## Crystals that contain tungsten: minimum direct gaps

We calculated the minimum direct gaps of 10 crystals that contain tungsten. The method was HSE06@PBE, and the program was GPAW 26.7.0. Structural relaxation was done separately, using rev-vdW-DF2. The mean atomic mass is not a calculated result. It follows directly from the chemical formula.

```
crystal    structure  mean atomic mass (u)  minimum direct gap (eV)
W2Te3S          P3m1                   130                    1.101
W2TeS3        Pmn2_1                    99                    1.199
WMoTe2Se2         Cm                   115                    1.417
WMoTe3Se        C2/m                   124                    1.447
WMo3Te5S3         Pm                   100                    1.484
W3MoSe8         Pmm2                   107                    1.545
W2TeSe3         P3m1                   122                    1.635
WMoO4          P-6m2                    57                    2.048
WMo3O8         P-6m2                    50                    2.074
WMo3O12           Cm                    41                    4.079
```

The minimum direct gap generally decreases with increasing mean atomic mass. This holds for most, though not necessarily all, of the crystals. W2TeSe3 and W2TeS3 run against this trend. W2TeSe3 has the higher mean atomic mass (122 u against 99 u). Yet its minimum direct gap is larger, at 1.635 eV against 1.199 eV. The mean minimum direct gap is 2.734 eV for the 3 crystals that contain oxygen. It is 1.404 eV for all other crystals listed.